**Calculated substitution energy and maximum gap near the Fermi level of tantalum-doped crystals that contain oxygen**

Data: substitution energy and maximum gap near the Fermi level of 10 tantalum-doped crystals that contain oxygen, each value calculated in GPAW 26.7.0 with PBEsol.

| crystal | crystal structure | defect | substitution energy (eV) | max. gap near the Fermi level (eV) |
|---|---|---|---|---|
| Ba2ZrTiO6 | P4mm | Ta-doped, cell of 40 atoms | 0.84 | 2.49 |
| HfTi3O8 | Immm | Ta-doped, cell of 36 atoms | 0.80 | 2.22 |
| MgTiO3 | R3c | Ta-doped, cell of 40 atoms | 1.49 | 3.48 |
| ZrTi3O8 | C222 | Ta-doped, cell of 36 atoms | 0.82 | 2.39 |
| Ba2Zr7O16 | R-3 | Ta-doped, cell of 25 atoms | 2.54 | 3.65 |
| NbO2 | I4_1/a | Ta-doped, cell of 24 atoms | −0.09 | 1.54 |
| ScNbSi2O8 | I-4m2 | Ta-doped, cell of 48 atoms | −0.62 | 2.95 |
| MnMoB2O6 | R-3 | Ta-doped, cell of 40 atoms | −3.12 | 0.69 |
| BaSrHfTiO6 | I-4 | Ta-doped, cell of 40 atoms | 0.93 | 2.70 |
| SrTiO3 | I4/mcm | Ta-doped, cell of 40 atoms | 0.59 | 2.10 |

The substitution energy and the maximum gap near the Fermi level tend to rise together. Compare Ta-doped HfTi3O8 with Ta-doped ScNbSi2O8: the substitution energy is 0.80 eV and −0.62 eV, so Ta-doped HfTi3O8 has the higher substitution energy. The maximum gap near the Fermi level of Ta-doped HfTi3O8 (2.22 eV) is nevertheless smaller than that of Ta-doped ScNbSi2O8 (2.95 eV). Averaged over the 3 crystals that contain barium, the maximum gap near the Fermi level is 2.95 eV. Averaged over the others, it is 2.20 eV.